## Formation energies in a set of crystals of three elements

Here we look at 18 crystals of three elements. Their formation energies were calculated with r2SCAN, using VASP, and are given in the table. We did not need any calculation for the mean atomic mass, because it comes straight from the formula.

```
crystal    structure  formation energy (eV/atom)  mean atomic mass (u)
Cd5Hg3Te8         Pm                     -0.4167                136.54
Ta3Nb3Al2       Pmm2                     -0.1921                109.44
In3Sb2P         P3m1                     -0.2324                103.16
Mg3Zn5Te8       Pmm2                     -0.7349                 88.79
Si7GeSn12         Pm                      0.1327                 84.69
W2S5O         I4/mmm                     -0.3688                 68.00
Al4Te3S        Pm-3m                     -0.2243                 65.35
VCo6Ge6       P6/mmm                     -0.0885                 64.64
Al2CoAg      Heusler                     -0.1162                 55.19
TaNbAl6         Amm2                     -0.4321                 54.47
TiMoSi2        P-6m2                     -0.3276                 50.00
MgCu4P2     P4_2/mnm                     -0.2624                 48.63
ZrTi3Si4      Pmc2_1                     -0.8218                 43.40
Mg3Zn5S8          Pm                     -1.2248                 41.02
Mg3CdS4           Cm                     -1.4437                 39.20
Zr2GeO6       I4/mmm                     -2.7862                 39.01
ZnCu2O4       I4_1/a                     -0.8731                 36.64
Na2ClF        P4/mmm                     -2.3930                 25.11
```

Si7GeSn12 comes out with the highest formation energy in the table, 0.1327 eV/atom, while Zr2GeO6 has the lowest, -2.7862 eV/atom. Crystals with a higher formation energy mostly also have a higher mean atomic mass. One case that goes against this is VCo6Ge6 compared with Cd5Hg3Te8. With a formation energy of -0.0885 eV/atom against -0.4167 eV/atom, VCo6Ge6 has the higher formation energy, but its mean atomic mass of 64.64 u is lower than the 136.54 u of Cd5Hg3Te8. We split the table into the 3 crystals that contain oxygen and the others. The mean formation energy is -1.3427 eV/atom for the first group and -0.5852 eV/atom for the second.